Here are calculated values for 6 crystals that contain lithium, covering Young's modulus and elastic constant C11, obtained with r2SCAN+D3(BJ) using the unnamed plane-wave code. Unlike the other columns, the mean atomic mass is simply worked out from the formula.

```
crystal       structure  Young's modulus (GPa)  mean atomic mass (u)  C11 (GPa)
LiCuS      half-Heusler                  117.2                    34        129
Sr3LiNbO6          R-3c                  137.3                    42        194
Sr3LiSbO6          R-3c                  140.3                    44        191
LiWO3              R-3c                  252.0                    48        299
Sr3LiTaO6          R-3c                  139.6                    50        194
LiMgBi     half-Heusler                   50.3                    80         53
```

Of all the entries, LiWO3 shows the highest elastic constant C11 (299 GPa) and LiMgBi the lowest (53 GPa). Crystals with a higher Young's modulus tend to have a higher elastic constant C11 as well, though the trend is not strict. One pair that goes against the trend is Sr3LiSbO6 and Sr3LiNbO6. The Young's modulus is 140.3 GPa for Sr3LiSbO6 and 137.3 GPa for Sr3LiNbO6, while the elastic constant C11 is 191 GPa and 194 GPa, so the elastic constant C11 of Sr3LiSbO6 is lower despite its higher Young's modulus.

Calculations like these do not tell us whether all of these crystals can actually be made, and some of them exist only on paper.